**Crystals that contain molybdenum: volume per atom, formation energy and density**

The values of volume per atom, formation energy and density in the table come from r2SCAN calculations in VASP 6.6.1 on 6 crystals that contain molybdenum.

| crystal | structure | volume per atom (Å³) | formation energy (eV/atom) | density (g/cm³) |
|---|---|---|---|---|
| W4MoC5 | Cm | 10.4 | -0.22 | 14.2 |
| Ta2MoCN2 | Amm2 | 11.4 | -0.90 | 12.1 |
| Zn3MoN4 | P2_1 | 12.5 | -0.24 | 5.8 |
| Co2Cu3IrWMo | Pm | 12.6 | 0.21 | 12.8 |
| ZrIr2MoSi2 | Pmn2_1 | 15.0 | -0.89 | 11.6 |
| NbAl10Mo | R-3 | 15.5 | -0.27 | 4.1 |

- A larger volume per atom tends to go with a lower density in this set.
- Co2Cu3IrWMo and Ta2MoCN2 run against this tendency: Co2Cu3IrWMo has the larger volume per atom of the two (12.6 Å³ against 11.4 Å³), yet its density, 12.8 g/cm³, is higher than that of Ta2MoCN2, 12.1 g/cm³.
- Co2Cu3IrWMo is the denser of the two although it has the larger volume per atom. The reason is that its atoms are heavier on average, with a mean atomic mass of 97.56 u against 82.98 u for Ta2MoCN2.
- Compare Zn3MoN4 and Co2Cu3IrWMo: the volume per atom is almost equal (12.5 Å³, 12.6 Å³), whereas the density differs clearly (5.8 g/cm³, 12.8 g/cm³).